# Results for crystals of space group R-3c that contain oxygen: density and maximum zone-centre phonon frequency without LO shift

The following 13 crystals of space group R-3c that contain oxygen are shown with density and maximum zone-centre phonon frequency without LO shift. The calculations used PBEsol and were run in Quantum ESPRESSO.

```
crystal  density (g/cm³)  max. phonon at Γ, no LO shift (cm⁻¹)
TaAgO3              9.34                                   904
CdGeO3              7.45                                   722
LiBiO3              7.29                                   617
LaGaO3              7.28                                   701
Ga2O3               6.42                                   673
AlInO3              6.34                                   704
TeO3                6.19                                   769
YAlO3               5.41                                   763
GaBO3               4.95                                  1236
CrBO3               4.32                                  1244
BaCO3               3.89                                  1409
ScBO3               3.47                                  1214
CaCO3               2.73                                  1432
```

The density ranges from 2.73 g/cm³ for CaCO3 to 9.34 g/cm³ for TaAgO3. Where the maximum zone-centre phonon frequency without LO shift is higher, the density is mostly lower. An exception is TaAgO3. It has a higher maximum zone-centre phonon frequency without LO shift than Ga2O3 (904 cm⁻¹ and 673 cm⁻¹), yet a higher density (9.34 g/cm³ and 6.42 g/cm³). CdGeO3 and LaGaO3 likewise do not follow the tendency. With 722 cm⁻¹, the maximum zone-centre phonon frequency without LO shift of CdGeO3 is higher than the 701 cm⁻¹ of LaGaO3. Its density of 7.45 g/cm³ is nonetheless higher than 7.28 g/cm³. Crystals that contain boron, 3 of them, have a mean density of 4.25 g/cm³. The remaining ones have a mean of 6.23 g/cm³.